Films that contain sodium: mean nearest-neighbour distance and surface energy

The table lists the mean nearest-neighbour distance and surface energy of 7 films that contain sodium, calculated with PET-MAD-S 1.6 in UPET 0.3.1.

```
crystal          crystal structure    film  mean nearest-neighbour distance (Å)  surface energy (J/m²)
NaSi2N3(110)                Cmc2_1  14.3 Å                               1.8083                  1.538
NaFeAs(100)                 P4/nmm   3.9 Å                               2.4203                  1.082
NaCu4Sb2(11-20)               R-3m   8.6 Å                               2.5939                  0.702
ThNa2F6(10-10)               P-62m  15.6 Å                               2.2494                  0.367
Na2LiTe3(100)                 Cmcm   7.0 Å                               2.9843                  0.340
NaCl(001)                rock salt   5.6 Å                               2.7568                  0.193
Na2Se3(110)                 Cmc2_1   5.8 Å                               2.5993                  0.190
```

The mean nearest-neighbour distance is largest for Na2LiTe3(100), at 2.9843 Å, and smallest for NaSi2N3(110), at 1.8083 Å. Compared pair by pair, the crystal whose mean nearest-neighbour distance is larger usually has the lower surface energy. The tendency does not hold for Na2LiTe3(100) and Na2Se3(110). Although Na2LiTe3(100) has a larger mean nearest-neighbour distance (2.9843 Å against 2.5993 Å), its surface energy of 0.340 J/m² is higher than the 0.190 J/m² of Na2Se3(110).